The table lists maximum zone-centre phonon frequency without LO shift and estimated Vickers hardness for 8 crystals that contain arsenic, calculated with PET-MAD-S 1.6 in UPET.

```
crystal      structure  max. phonon at Γ, no LO shift (cm⁻¹)  estimated Vickers hardness (GPa)
Al2B4AsP5         Pmm2                                 754.8                              13.5
GaBAsP            Pmm2                                 648.2                              11.4
AlGa4As2P3         R3m                                 445.4                               6.8
Ga8Sb3As2P3       P3m1                                 360.9                               5.7
AlIn2As2P        I-4m2                                 360.6                               4.7
Ga4In2As5P          Pm                                 342.5                               5.4
In4SbAs2P          R3m                                 308.4                               3.7
GaInSbAs          Pmm2                                 225.6                               4.2
```

The estimated Vickers hardness ranges from 3.7 GPa for In4SbAs2P to 13.5 GPa for Al2B4AsP5. In most cases a higher maximum zone-centre phonon frequency without LO shift comes with a higher estimated Vickers hardness. Not every pair follows this. For AlIn2As2P the maximum zone-centre phonon frequency without LO shift is 360.6 cm⁻¹, for Ga4In2As5P it is 342.5 cm⁻¹, yet the estimated Vickers hardness of AlIn2As2P, at 4.7 GPa, is lower than the 5.4 GPa of Ga4In2As5P. Crystals that contain indium, 4 in all, show a mean estimated Vickers hardness of 4.5 GPa. For the others the mean is 9.3 GPa. Whether every crystal here can actually be made is not settled by calculations of this kind. Some are known only on paper.